For 13 crystals that contain gallium we compute the longitudinal speed of sound and bulk modulus with PET-OMat-S, using UPET, and collect the results in the table below.

```
crystal       structure  longitudinal speed of sound (km/s)  bulk modulus (GPa)
SrGaSi             Pmma                               4.685                  48
GaFe3C            Pm-3m                               6.705                 200
Al2GaB3N6          P31m                              10.231                 236
Ga4BiSbAsP           Cm                               3.969                  49
GaB2Sb2As          P3m1                               4.609                  74
YAl2GaN4          P-42m                               7.271                 154
LaZn2GaAs        P4/nmm                               3.800                  67
Ga2AsP             P3m1                               5.175                  66
ScAl2GaIn2N6         Cm                               6.909                 149
Li2AlGaGe2        F-43m                               5.654                  61
Ga3InHg2Se8          C2                               3.020                  29
Al2Ga3Sb3AsP         Cm                               4.620                  54
VGaO4              C2/m                               6.742                 127
```

Crystals with a higher bulk modulus mostly have a higher longitudinal speed of sound as well. One exception concerns LaZn2GaAs and SrGaSi: LaZn2GaAs has the higher bulk modulus, 67 GPa compared with 48 GPa, but its longitudinal speed of sound, 3.800 km/s, is lower than the 4.685 km/s of SrGaSi. Al2GaB3N6 shows the highest longitudinal speed of sound in the table (10.231 km/s), while Ga3InHg2Se8 shows the lowest (3.020 km/s). Averaged over the 3 crystals that contain nitrogen, the longitudinal speed of sound is 8.137 km/s. For the rest of the table it is 4.898 km/s.